### Calculated density of states near the Fermi level and net spin moment per atom of crystals that contain sulfur

Using PBEsol in FLEUR MaX-R8.1, the density of states near the Fermi level and net spin moment per atom were calculated for 7 crystals that contain sulfur, and these values make up the table below. These calculations start from crystal structures which had been relaxed with PBE+D3(BJ) beforehand.

| crystal | DOS within 0.2 eV of the Fermi level (states/eV per atom) | net moment per atom (μB) |
|---|---|---|
| VSnSeS3 (P3m1) | 0.256 | 0.17 |
| VWTe2S2 (P-6m2) | 0.411 | 0.15 |
| ReWSeS3 (P3m1) | 0.597 | 0.00 |
| VBiS4 (P-6m2) | 0.727 | 0.11 |
| Re2TeSe2S (P3m1) | 0.748 | 0.06 |
| Re2TeS3 (P3m1) | 0.802 | 0.00 |
| TiTeS (P-6m2) | 0.813 | 0.00 |

Crystals with a larger net spin moment per atom tend to have a lower density of states near the Fermi level, although this is a general tendency and not a strict rule. One exception can be seen when comparing Re2TeSe2S with ReWSeS3. Although Re2TeSe2S has the larger net spin moment per atom (0.06 μB against 0.00 μB), its density of states near the Fermi level of 0.748 states/eV per atom is higher than that of ReWSeS3, which is 0.597 states/eV per atom. Among the 3 crystals that contain vanadium, the net spin moment per atom averages 0.14 μB, whereas the other crystals average 0.01 μB.